**A table of volume per atom and density for crystals of space group Amm2 that contain phosphorus**

Here are the volume per atom and density I calculated for 9 crystals of space group Amm2 that contain phosphorus, using PET-MAD-S 1.6 as implemented in UPET. The mean atomic mass in the table is not a result of the calculations but follows directly from the formula.

| crystal | volume per atom (Å³) | density (g/cm³) | mean atomic mass (u) |
|---|---|---|---|
| TaNb5P6 | 15.9 | 7.2 | 69.3 |
| Ba4Bi2PN | 35.5 | 5.9 | 126.5 |
| Ga3InAs3P | 23.6 | 5.1 | 72.5 |
| Ga2In2AsP3 | 23.5 | 4.7 | 67.1 |
| AlB3Sb2P2 | 16.7 | 4.5 | 45.6 |
| InB3P2N2 | 12.2 | 4.0 | 29.7 |
| GaB3P2N2 | 10.4 | 3.8 | 24.0 |
| AlInB2P4 | 16.8 | 3.6 | 35.9 |
| AlB3P2N2 | 10.1 | 3.1 | 18.7 |

The largest volume per atom belongs to Ba4Bi2PN and the smallest volume per atom belongs to AlB3P2N2, with values of 35.5 Å³ and 10.1 Å³. The mean atomic mass follows the volume per atom fairly well, in the sense that crystals whose volume per atom is larger mostly have a higher mean atomic mass too. An example that does not follow the pattern is AlInB2P4, whose volume per atom of 16.8 Å³ exceeds the 15.9 Å³ of TaNb5P6, while the mean atomic mass of AlInB2P4 (35.9 u) is lower than that of TaNb5P6 (69.3 u). The mean volume per atom is 13.2 Å³ for the 5 crystals that contain boron and 24.6 Å³ for all the others. Take AlB3P2N2 10.1 Å³, GaB3P2N2 10.4 Å³, InB3P2N2 12.2 Å³, where one element moves down its group and the rest stay the same. The volume per atom goes up at every step.